# Calculated surface energy and mean nearest-neighbour distance of films with (11-20) faces

Values: surface energy and mean nearest-neighbour distance of 8 films with (11-20) faces, obtained from PET-OMat-S calculations run in UPET 0.3.1.

| crystal | crystal structure | film | surface energy (J/m²) | mean nearest-neighbour distance (Å) |
|---|---|---|---|---|
| ZnCdSe2(11-20) | R3m | 6.2 Å | 0.276 | 2.49 |
| NaBiS2(11-20) | R-3m | 8.1 Å | 0.341 | 2.64 |
| In2SbAs(11-20) | R3m | 11.2 Å | 0.357 | 2.74 |
| BaHfBiSb(11-20) | R3m | 4.4 Å | 0.391 | 3.03 |
| GeSnC2(11-20) | R3m | 5.1 Å | 0.714 | 1.75 |
| YInP2(11-20) | R-3m | 6.0 Å | 0.959 | 2.73 |
| YAuGe(11-20) | P6_3mc | 6.7 Å | 1.141 | 2.76 |
| NiPt(11-20) | R-3m | 5.4 Å | 2.236 | 2.57 |

These data show no clear trend of mean nearest-neighbour distance with surface energy. Of all entries, BaHfBiSb(11-20) has the largest mean nearest-neighbour distance, at 3.03 Å, while GeSnC2(11-20) has the smallest, at 1.75 Å.